# Crystals that contain phosphorus: density, c-axis lattice thermal conductivity at 300 K and band gap

The table below lists the density, c-axis lattice thermal conductivity at 300 K and band gap of 14 crystals that contain phosphorus, calculated with r2SCAN in the unnamed code.

```
crystal      structure  density (g/cm³)  c-axis lattice thermal conductivity at 300 K (W/(m K))  band gap (eV)
AlP           P4_2/mnm             2.24                                                   68.67          2.159
Al7As6P            R3m             3.52                                                   48.58          1.761
Al4GaP5            I-4             2.69                                                   42.74          1.923
AlGa4P5          I-4m2             3.77                                                   33.98          1.853
Al2Ga4As3P3       P3m1             4.18                                                   27.47          1.442
AlIn2P3           P3m1             4.04                                                   27.19          1.676
AlGa3As2P2         R3m             4.32                                                   25.66          1.583
AlGa2In2P5       I-4m2             4.09                                                   23.93          1.797
Al3SbAsP          P3m1             3.54                                                   23.84          0.834
Al2GaInP4         P3m1             3.46                                                   22.88          1.533
AlGa2In2P5         R3m             4.07                                                   22.75          1.314
Ga2In4As3P3       P3m1             5.03                                                   13.15          0.403
Ga7Sb2As2P3        R3m             4.96                                                   12.42          0.000
Al6SbP5           P3m1             2.77                                                   12.20          0.455
```

The c-axis lattice thermal conductivity at 300 K ranges from 12.20 W/(m K) for Al6SbP5 to 68.67 W/(m K) for AlP. The c-axis lattice thermal conductivity at 300 K and the band gap tend to rise together: where the c-axis lattice thermal conductivity at 300 K is higher, the band gap is usually larger too. An exception: Al2Ga4As3P3 has a higher c-axis lattice thermal conductivity at 300 K than AlGa2In2P5 (I-4m2) (27.47 W/(m K) and 23.93 W/(m K)), but the band gap of Al2Ga4As3P3, 1.442 eV, is smaller than that of AlGa2In2P5 (I-4m2), 1.797 eV.